**Crystals of four elements: Poisson's ratios**

I calculated the Poisson's ratios of 13 crystals of four elements with PBE+D3(BJ), using the unnamed code, and put the results in the table below. I didn't compute the mean atomic mass. It is simply worked out from the formula.

| crystal | mean atomic mass (u) | Poisson's ratio |
|---|---|---|
| WMoSe3S (Pmn2_1) | 91.5 | 0.20 |
| ZrHf2TiS8 (P2/m) | 62.7 | 0.21 |
| LaYI2O2 (Imma) | 85.6 | 0.22 |
| ReWTeS3 (P3m1) | 99.0 | 0.23 |
| MgZnH4O4 (C2/m) | 15.8 | 0.23 |
| MgCdH4O4 (C2/m) | 20.5 | 0.25 |
| GeSnSe2S2 (Pm) | 68.9 | 0.25 |
| Ge2SnSe3S3 (P31m) | 66.3 | 0.25 |
| GaIn3Se3S (Pm) | 85.4 | 0.26 |
| HfPtSe2S2 (P2/m) | 99.3 | 0.26 |
| NbIr2BiS8 (Pmn2_1) | 78.6 | 0.28 |
| CdBiClO2 (P2_1/m) | 77.8 | 0.32 |
| Ba2LaNbO6 (C2/m) | 60.2 | 0.35 |

The Poisson's ratio ranges from 0.20 for WMoSe3S up to 0.35 for Ba2LaNbO6. I can't see any clear relation between the Poisson's ratio and the mean atomic mass in this table.